Crystals that contain sulfur: shear modulus, longitudinal speed of sound, net spin moment per atom and Poisson's ratio

The table holds calculated shear modulus, longitudinal speed of sound, net spin moment per atom and Poisson's ratio for 9 crystals that contain sulfur. All runs used PBEsol in the unnamed code.

```
crystal             shear modulus (GPa)  longitudinal speed of sound (km/s)  net moment per atom (μB)  Poisson's ratio
LaNdS2 (P4/mmm)                    44.7                                4.84                       0.9           0.2702
NdS (rock salt)                    41.3                                4.49                       1.8           0.2645
NaCrS2 (R-3m)                      39.0                                5.94                       0.8           0.2501
In2FeS4 (spinel)                   32.8                                5.10                       0.6           0.3195
Fe2TeSO8F2 (C2)                    31.8                                4.62                       0.7           0.2050
MgMnCu4Si2S8 (Pm)                  29.0                                5.76                       0.3           0.3461
FeCu3S4 (P-43m)                    22.5                                4.19                       0.4           0.2861
FeCu3Se2S2 (P-42m)                 19.8                                3.58                       0.4           0.2832
MnS (Cmc2_1)                       13.7                                4.46                       0.0           0.3869
```

The net spin moment per atom is largest for NdS and smallest for MnS, at 1.8 μB and 0.0 μB respectively. Where the shear modulus is higher, the net spin moment per atom is usually larger too. Compare MgMnCu4Si2S8 with FeCu3Se2S2: MgMnCu4Si2S8 has the higher shear modulus (29.0 GPa versus 19.8 GPa), but a net spin moment per atom (0.3 μB) that is smaller than that of FeCu3Se2S2 (0.4 μB). Averaged over the 3 crystals that contain copper, the net spin moment per atom is 0.4 μB, against 0.8 μB for the rest.